## The lattice parameter a, bulk modulus, Young's modulus and density of states near the Fermi level of crystals of space group P-6m2 that contain phosphorus

Here we collect 6 crystals of space group P-6m2 that contain phosphorus and list their lattice parameter a, bulk modulus, Young's modulus and density of states near the Fermi level. All values were calculated with r2SCAN, using the unnamed code.

```
crystal  a (Å)  bulk modulus (GPa)  Young's modulus (GPa)  DOS within 0.2 eV of the Fermi level (states/eV per atom)
Nb2AsP    3.38                 180                    279                                                       0.20
Ta2AsP    3.36                 197                    308                                                       0.15
Mo2SbP    3.35                 185                    265                                                       0.55
TaNb2P3   3.33                 198                    308                                                       0.18
Mo2AsP    3.28                 212                    324                                                       0.41
Mo2SiP    3.19                 218                    323                                                       0.44
```

Of all the crystals listed, Mo2SiP has the highest bulk modulus (218 GPa) and Nb2AsP the lowest (180 GPa). As a rule, the crystals with a larger lattice parameter a have a lower bulk modulus, though the rule is not strict. Ta2AsP and Mo2SbP run against this: Ta2AsP has the larger lattice parameter a (3.36 Å against 3.35 Å), yet its bulk modulus is higher (197 GPa against 185 GPa).